Indium-doped crystals compared by change in volume per atom and distance to the site's neighbours

Here we compare 12 indium-doped crystals. We calculate their change in volume per atom and distance to the site's neighbours with r2SCAN, using VASP 6.6.1.

```
crystal   crystal structure                                                              defect  change in volume (%)  mean distance to neighbours (Å)
CdSiTeC                 R3m                                          In-doped, cell of 28 atoms                  -0.2                           2.2308
CdO                wurtzite  In-doped, −1% biaxial strain in the (0001) plane, cell of 36 atoms                   0.1                           2.0820
Mg3Sb2                P-3m1                                          In-doped, cell of 45 atoms                   0.5                           3.0423
LaZnHg2             Heusler                                          In-doped, cell of 32 atoms                   1.0                           3.2174
MgHgTeSe                R3m                                          In-doped, cell of 28 atoms                   1.1                           2.6958
ZrAl3                I4/mmm                                          In-doped, cell of 32 atoms                   1.2                           2.9830
HfSnO4               Pmn2_1                                          In-doped, cell of 24 atoms                   1.4                           2.1581
GaAs                   Pa-3                                          In-doped, cell of 32 atoms                   1.4                           2.6359
Zn2SeS                 P3m1                                          In-doped, cell of 36 atoms                   2.4                           2.6581
ZnHgS2                 P3m1                                          In-doped, cell of 36 atoms                   2.5                           2.5803
Zn5Cd                 P-6m2                                          In-doped, cell of 24 atoms                   3.3                           2.8650
Si3N4                P6_3/m                                          In-doped, cell of 28 atoms                   5.0                           2.0204
```

Knowing the change in volume per atom of a crystal in this table tells us little about its distance to the site's neighbours. If we take the 4 crystals that contain zinc, their distance to the site's neighbours averages 2.8302 Å. The rest average 2.4810 Å. In-doped LaZnHg2 has the largest distance to the site's neighbours in the table, 3.2174 Å, and In-doped Si3N4 has the smallest distance to the site's neighbours, 2.0204 Å.